Values of lattice parameter a and formation energy in crystals of space group R32

The table lists the lattice parameter a and formation energy of 12 crystals of space group R32, calculated with r2SCAN+D3(BJ)-ATM in the unnamed code. No calculation is involved in the mean atomic mass. It is fixed by the formula.

| crystal | mean atomic mass (u) | a (Å) | formation energy (eV/atom) |
|---|---|---|---|
| LaScAl2O6 | 33.4 | 5.243 | −3.533 |
| GaInO3 | 46.5 | 5.260 | −1.939 |
| BaTiAl2O6 | 33.5 | 5.274 | −2.976 |
| LaLuAl2O6 | 46.4 | 5.292 | −3.603 |
| BaHfAl2O6 | 46.6 | 5.328 | −3.181 |
| BaZrAl2O6 | 37.9 | 5.334 | −3.196 |
| LaAl2BiO6 | 49.8 | 5.353 | −2.972 |
| GaIn3O6 | 51.0 | 5.377 | −1.878 |
| LaLuGa2O6 | 54.9 | 5.449 | −2.945 |
| GaInS3 | 56.1 | 6.368 | −0.754 |
| GaInSe3 | 84.3 | 6.707 | −0.560 |
| GaInTe3 | 113.5 | 7.269 | −0.238 |

Across the table, lattice parameter a and mean atomic mass largely rise together. Compare BaZrAl2O6 and GaInO3: lattice parameter a 5.334 Å and 5.260 Å, mean atomic mass 37.9 u and 46.5 u. Despite the larger lattice parameter a, BaZrAl2O6 has the lower mean atomic mass. GaInTe3 has the largest lattice parameter a in the table (7.269 Å), and LaScAl2O6 has the smallest lattice parameter a (5.243 Å). Averaged over the 9 crystals that contain oxygen, the lattice parameter a is 5.323 Å, against 6.781 Å for the rest.